# Calculated density of states near the Fermi level and distance to the site's neighbours for point defects in crystals that contain iron

Using VASP with rev-vdW-DF2, we computed the density of states near the Fermi level and distance to the site's neighbours of 10 point defects in crystals that contain iron. The results are listed in the table.

```
crystal   crystal structure                                                               defect  DOS within 0.4 eV of the Fermi level (states/eV per atom)  mean distance to neighbours (Å)
VFeN2Cl2              P-6m2                                                              12.5% S                                                        0.3                            2.433
Fe2AsCl                P4mm                                                                25% S                                                        0.6                            2.224
NbFeSe4               P-6m2                                           Co-doped, cell of 24 atoms                                                        0.7                            2.401
Fe2AsI                 P4mm                                                             12.5% Sn                                                        0.7                            2.635
FeS                  P4/nmm                                                             12.5% Sb                                                        0.7                            2.515
Fe3Co                P4/mmm                                                               25% Pd                                                        0.8                            2.538
FeBr2             CdI2 type                                                               25% Ag                                                        0.9                            2.758
FeTe                   Cmme  In-doped, −2.4% biaxial strain in the (001) plane, cell of 32 atoms                                                        0.9                            2.702
FeCuSe2              P4/nmm                                                               25% Co                                                        0.9                            2.475
FeI2              CdI2 type                                           Zn-doped, cell of 24 atoms                                                        0.9                            2.832
```

- Zn-doped FeI2 came out with the largest distance to the site's neighbours, 2.832 Å, and Fe2AsCl with 25% S with the smallest distance to the site's neighbours, 2.224 Å.
- I found that a larger distance to the site's neighbours usually went together with a higher density of states near the Fermi level.
- The trend was broken by Fe2AsI with 12.5% Sn and FeCuSe2 with 25% Co: although the distance to the site's neighbours of Fe2AsI with 12.5% Sn (2.635 Å) was larger than that of FeCuSe2 with 25% Co (2.475 Å), its density of states near the Fermi level (0.7 states/eV per atom) was lower than that of FeCuSe2 with 25% Co (0.9 states/eV per atom).